Here we collect the net spin moment per atom and band gap of 8 crystals of three elements. Every value was calculated with HSE06, using VASP. The structures used here come from an earlier relaxation with r2SCAN.

```
crystal,net moment per atom (μB),band gap (eV)
MnAu2Sn (Heusler),1.104,0.00
YFeO3 (P6_3/mmc),1.000,2.05
TaCrN2 (P4/mmm),0.689,0.00
Cu2SiO4 (I-42m),0.286,2.77
NiSb2O6 (P-31m),0.222,3.43
TiVO4 (I-4m2),0.167,0.00
K2CuCl4 (P4/mmm),0.143,2.41
TiCu3O4 (P2/m),0.125,1.90
```

No crystal here goes above the net spin moment per atom of MnAu2Sn, which is 1.104 μB, or below that of TiCu3O4, which is 0.125 μB. Knowing the band gap of a crystal here tells you little about its net spin moment per atom.